### Films with (0001) faces with their calculated ionisation energy and minimum direct gap

The ionisation energy and minimum direct gap of 7 films with (0001) faces are collected here. Each value is the result of a calculation with PW91 in GPAW 26.7.0. The structures come from an earlier relaxation with PBEsol.

| crystal | crystal structure | film | ionisation energy (eV) | minimum direct gap (eV) |
|---|---|---|---|---|
| Ge3N4(0001) | P6_3/m | 7.7 Å | 6.0 | 0.9 |
| Si3N4(0001) | P6_3/m | 5.8 Å | 6.2 | 2.4 |
| GaInO3(0001) | R-3 | 18.8 Å | 6.3 | 1.8 |
| In2O3(0001) | R-3c | 9.7 Å | 6.6 | 1.5 |
| AlGaO3(0001) | R-3 | 17.7 Å | 6.7 | 3.8 |
| LiNbO3(0001) | R-3 | 18.9 Å | 6.9 | 3.8 |
| SiO2(0001) | P3_221 | 12.7 Å | 8.4 | 3.9 |

At one end of the ionisation energy column stands SiO2(0001) with 8.4 eV. At the other end stands Ge3N4(0001) with 6.0 eV. In most pairs of crystals, the one with the larger minimum direct gap also has the higher ionisation energy. Not every crystal fits. Si3N4(0001) has the larger minimum direct gap (2.4 eV, against 1.5 eV for In2O3(0001)) but the lower ionisation energy (6.2 eV, against 6.6 eV).